The table below lists mean nearest-neighbour distance and surface energy for 9 films with (110) faces. All values are calculated, using PET-MAD-S 1.6+D3(BJ) in UPET.

| crystal | crystal structure | film | mean nearest-neighbour distance (Å) | surface energy (J/m²) |
|---|---|---|---|---|
| InAlN2(110) | I-42d | 6.6 Å | 1.892 | 2.151 |
| NbO2(110) | I4_1/a | 6.9 Å | 1.926 | 1.221 |
| LaSO(110) | Cmce | 5.4 Å | 2.145 | 1.146 |
| SrO(110) | rock salt | 3.6 Å | 2.304 | 1.205 |
| BaTiS4(110) | C2/c | 12.7 Å | 2.313 | 0.402 |
| GaP(110) | zinc blende | 9.6 Å | 2.329 | 1.052 |
| AlAgTe2(110) | I-42d | 6.6 Å | 2.611 | 0.443 |
| Ga2BiSb(110) | I-42d | 4.5 Å | 2.650 | 0.509 |
| Mg2Ge(110) | antifluorite | 11.2 Å | 2.710 | 1.115 |

- The highest surface energy in the table belongs to InAlN2(110) (2.151 J/m²). The lowest belongs to BaTiS4(110) (0.402 J/m²).
- If you sort by surface energy, the mean nearest-neighbour distance mostly drops as you go. A higher surface energy tends to mean a smaller mean nearest-neighbour distance.
- BaTiS4(110) and Mg2Ge(110) are a counterexample. With 1.115 J/m² against 0.402 J/m², Mg2Ge(110) has the higher surface energy. But its mean nearest-neighbour distance is larger: 2.710 Å, against 2.313 Å for BaTiS4(110).